In the following table, 11 crystals of two elements are compared by their minimum direct gap and formation energy, as calculated with PBE+D3(BJ) in Quantum ESPRESSO.

```
crystal	structure	minimum direct gap (eV)	formation energy (eV/atom)
Al2O3	Pbcn	5.5	-2.9760
CaS	rock salt	3.1	-2.3561
SnO2	CdI2 type	1.8	-1.4864
ZnO	P6_3/mmc	0.7	-1.1626
BiBr3	P-3	2.8	-0.9696
ZnS	P3m1	2.2	-0.5387
SnS2	Fd-3m	1.2	-0.5259
GeS2	Fdd2	2.4	-0.4168
GaN	P6_3mc	1.3	-0.2906
GaN	rock salt	2.7	-0.1334
GeC	wurtzite	2.9	0.3458
```

Of the crystals listed, Al2O3 has the largest minimum direct gap, at 5.5 eV, and ZnO has the smallest, at 0.7 eV. No clear relation between the minimum direct gap and the formation energy is apparent in this table.